# Point defects in crystals that contain nitrogen with their calculated change in volume per atom, distance to the site's neighbours and density of states near the Fermi level

Below are 9 point defects in crystals that contain nitrogen with their change in volume per atom, distance to the site's neighbours and density of states near the Fermi level. The values come from PBEsol calculations run in the unnamed plane-wave code.

| crystal | crystal structure | defect | change in volume (%) | mean distance to neighbours (Å) | DOS within 0.4 eV of the Fermi level (states/eV per atom) |
|---|---|---|---|---|---|
| MoN | P6_3/mmc | 6.25% O | 0.3 | 2.21 | 0.44 |
| Zr2Ti3N5 | R-3m | V-doped, cell of 40 atoms | −0.4 | 2.12 | 0.38 |
| Zr2HfTi3N6 | Cm | 8.33% S | 4.4 | 2.40 | 0.37 |
| TiNb2N3 | Cmcm | Hf-doped, cell of 24 atoms | 1.7 | 2.21 | 0.36 |
| Ta6C2N | P312 | B-doped, cell of 27 atoms | 0.7 | 2.20 | 0.35 |
| ZrN | rock salt | Se-doped, cell of 54 atoms | 2.4 | 2.52 | 0.33 |
| HfTi2CN2 | Imm2 | Zr-doped, cell of 30 atoms | 1.8 | 2.23 | 0.33 |
| Zr2HfN3 | P-3m1 | O-doped, cell of 24 atoms | 0.1 | 2.32 | 0.31 |
| HfN | rock salt | Pt-doped, cell of 32 atoms | 1.7 | 2.42 | 0.29 |

As a rule here, the change in volume per atom is larger in crystals whose distance to the site's neighbours is larger. Compare O-doped Zr2HfN3 with Hf-doped TiNb2N3. With 2.32 Å against 2.21 Å, O-doped Zr2HfN3 has the larger distance to the site's neighbours. Its change in volume per atom, however, is smaller, at 0.1 % against 1.7 %. The change in volume per atom is largest for Zr2HfTi3N6 with 8.33% S, at 4.4 %, and smallest for V-doped Zr2Ti3N5, at −0.4 %.